Computed change in volume per atom, substitution energy and distance to the site's neighbours for bismuth-doped crystals that contain phosphorus

We ran PBE in VASP 6.6.1 on 6 bismuth-doped crystals that contain phosphorus. What came out is the change in volume per atom, substitution energy and distance to the site's neighbours you see in the table.

\begin{tabular}{lrrrrr}
\hline
crystal & crystal structure & defect & change in volume (\%) & substitution energy (eV) & mean distance to neighbours (Å) \\
\hline
MoP & WC type & Bi-doped, cell of 36 atoms & 2.78 & 4.5 & 2.66 \\
Sb2AsPO10 & C2 & Bi-doped, cell of 28 atoms & 2.77 & 2.2 & 2.14 \\
CdSnP2 & R3m & Bi-doped, cell of 28 atoms & 1.23 & 0.8 & 2.79 \\
Mg4P2Se & P4/mmm & Bi-doped, cell of 28 atoms & 2.12 & 0.8 & 2.85 \\
SnP & P-3m1 & Bi-doped, cell of 36 atoms & 0.80 & 0.6 & 2.77 \\
In3SbP2 & P3m1 & Bi-doped, cell of 24 atoms & 0.85 & 0.4 & 2.87 \\
\hline
\end{tabular}

For the change in volume per atom, the two ends are Bi-doped MoP at 2.78 % and Bi-doped SnP at 0.80 %. Now compare the substitution energy with the change in volume per atom. A higher substitution energy mostly comes with a larger change in volume per atom. Here's an exception. The substitution energy of Bi-doped SnP, 0.6 eV, is higher than the 0.4 eV of Bi-doped In3SbP2. Even so, the change in volume per atom of Bi-doped SnP is smaller: 0.80 %, where Bi-doped In3SbP2 has 0.85 %.

These are neutral defects. Any atom added or removed comes from or goes to the pure element.